### Calculated maximum zone-centre phonon frequency without LO shift and c-axis lattice thermal conductivity at 300 K for crystals that contain selenium

Each row of the table is one of 9 crystals that contain selenium. The columns hold maximum zone-centre phonon frequency without LO shift and c-axis lattice thermal conductivity at 300 K, and these were computed in VASP 6.6.1 with PBEsol.

\begin{tabular}{lrrr}
\hline
crystal & structure & max. phonon at Γ, no LO shift (cm⁻¹) & c-axis lattice thermal conductivity at 300 K (W/(m K)) \\
\hline
MgHgSe2 & P-4m2 & 278 & 1.35 \\
MgPb2Se3 & P-3m1 & 226 & 1.38 \\
NaYSe2 & R-3m & 218 & 1.77 \\
CsYSe2 & R-3m & 203 & 1.89 \\
MgCdSe2 & I-42d & 289 & 5.33 \\
Mg2SeS & R-3m & 345 & 5.76 \\
Mg3SeS2 & I-4m2 & 367 & 9.11 \\
MgZnSeS & R3m & 346 & 11.97 \\
Zn2BeTeSe2 & P3m1 & 522 & 14.53 \\
\hline
\end{tabular}

The maximum zone-centre phonon frequency without LO shift is highest for Zn2BeTeSe2 (522 cm⁻¹) and lowest for CsYSe2 (203 cm⁻¹). On the whole, a higher maximum zone-centre phonon frequency without LO shift goes with a higher c-axis lattice thermal conductivity at 300 K in this table. A few crystals may not follow this. MgHgSe2 and CsYSe2 go against this tendency. MgHgSe2 has the higher maximum zone-centre phonon frequency without LO shift of the two (278 cm⁻¹ and 203 cm⁻¹), but its c-axis lattice thermal conductivity at 300 K of 1.35 W/(m K) is lower than that of CsYSe2, which is 1.89 W/(m K). Mg2SeS has a maximum zone-centre phonon frequency without LO shift of 345 cm⁻¹ and MgZnSeS one of 346 cm⁻¹, so the two are nearly equal in this respect. Their c-axis lattice thermal conductivity at 300 K tells a different story: 5.76 W/(m K) for Mg2SeS, 11.97 W/(m K) for MgZnSeS.